**Films that contain strontium and their calculated surface energy, electron affinity and mean nearest-neighbour distance**

Listed here are 12 films that contain strontium together with their surface energy, electron affinity and mean nearest-neighbour distance, which were computed with PBE using VASP.

| crystal | crystal structure | film | surface energy (J/m²) | electron affinity (eV) | mean nearest-neighbour distance (Å) |
|---|---|---|---|---|---|
| SrO(001) | rock salt | 15.6 Å | 0.51 | 1.1 | 2.55 |
| Sr2TiSnO6(100) | P4/mbm | 8.5 Å | 0.95 | 4.0 | 2.05 |
| SrMg2Bi2(11-20) | P-3m1 | 4.8 Å | 0.44 | 3.1 | 3.00 |
| Sr2CuO3(010) | Immm | 8.0 Å | 0.87 | 3.0 | 2.12 |
| SrSnO3(001) | Pnma | 5.8 Å | 0.91 | 3.3 | 2.10 |
| SrIn2As2(11-20) | P6_3/mmc | 8.6 Å | 0.61 | 3.4 | 2.73 |
| Sr4Bi2O(100) | I4/mmm | 10.1 Å | 0.65 | 2.6 | 2.89 |
| SrSnSe2(11-20) | R-3m | 4.4 Å | 0.27 | 2.4 | 2.79 |
| SrTiNi2Sb2(11-20) | R3m | 4.3 Å | 0.97 | 3.3 | 2.46 |
| SrTiO3(100) | I4/mcm | 5.6 Å | 0.78 | 2.4 | 1.98 |
| SrCd2As2(0001) | P-3m1 | 7.3 Å | 0.40 | 4.1 | 2.79 |
| Sr2SO(11-20) | R-3m | 4.0 Å | 0.51 | 1.9 | 2.45 |

- The surface energy ranges from 0.27 J/m² for SrSnSe2(11-20) up to 0.97 J/m² for SrTiNi2Sb2(11-20).
- There is a general tendency for the mean nearest-neighbour distance to be smaller in crystals whose surface energy is higher.
- This is not without exceptions. SrTiNi2Sb2(11-20), whose surface energy of 0.97 J/m² is higher than that of SrTiO3(100) (0.78 J/m²), has a mean nearest-neighbour distance of 2.46 Å, which is larger than the 1.98 Å of SrTiO3(100).
- A mean surface energy of 0.90 J/m² is found for the 3 crystals that contain titanium, against 0.57 J/m² for all other entries.